Listed below are the bulk modulus, elastic constant C13 and Debye temperature of 7 crystals that contain lead, as calculated with PET-OMat-S+D3(BJ) in UPET.

```
crystal     structure  bulk modulus (GPa)  C13 (GPa)  elastic Debye temperature (K)
CsNaPb2Br6     P4/mmm               19.16          6                            138
CsNaPb2Cl6     P4/mmm               20.23          5                            169
CdPbAs2         I-42d               46.56         42                            153
MgPbP2          I-42d               52.05         45                            230
MgCdPb2P4         I-4               53.04         45                            221
Ga2CdPbAs4      I-42m               54.88         43                            226
MgPbN2           R-3m              139.01         54                            464
```

The highest bulk modulus in the table is found for MgPbN2 (139.01 GPa), and the lowest bulk modulus for CsNaPb2Br6 (19.16 GPa). Crystals with a higher Debye temperature tend to have a higher bulk modulus as well.

One deviation is seen for CsNaPb2Cl6 compared with CdPbAs2: the Debye temperature is higher for CsNaPb2Cl6 (169 K) than for CdPbAs2 (153 K), whereas the bulk modulus of CsNaPb2Cl6 (20.23 GPa) is lower than that of CdPbAs2 (46.56 GPa). The 3 crystals that contain magnesium have a mean bulk modulus of 81.37 GPa, compared with 35.21 GPa for the remaining crystals.